## Maximum zone-centre phonon frequency without LO shift, density and formation energy across crystals of space group Pmm2

For 7 crystals of space group Pmm2, the maximum zone-centre phonon frequency without LO shift, density and formation energy below were calculated with rev-vdW-DF2 in CP2K 2026.2.

| crystal | max. phonon at Γ, no LO shift (cm⁻¹) | density (g/cm³) | formation energy (eV/atom) |
|---|---|---|---|
| SrCaAsI | 237 | 3.08 | −1.249 |
| BaPbAsI | 165 | 4.44 | −0.779 |
| SrPbAsI | 175 | 4.36 | −0.769 |
| TiNbW2Si4 | 417 | 8.53 | −0.166 |
| GaInSbAs | 232 | 5.29 | −0.141 |
| GaInSbN | 494 | 6.08 | 0.087 |
| ZrSiC2 | 1045 | 4.71 | 0.365 |

ZrSiC2 has the highest formation energy in the table (0.365 eV/atom), and SrCaAsI has the lowest (−1.249 eV/atom). Maximum zone-centre phonon frequency without LO shift and formation energy mostly rise together here. SrCaAsI runs against this: its maximum zone-centre phonon frequency without LO shift is higher than that of SrPbAsI (237 cm⁻¹ against 175 cm⁻¹), but its formation energy is lower (−1.249 eV/atom against −0.769 eV/atom). Averaged over the 3 crystals that contain iodine, the formation energy is −0.932 eV/atom. The remaining crystals average 0.036 eV/atom.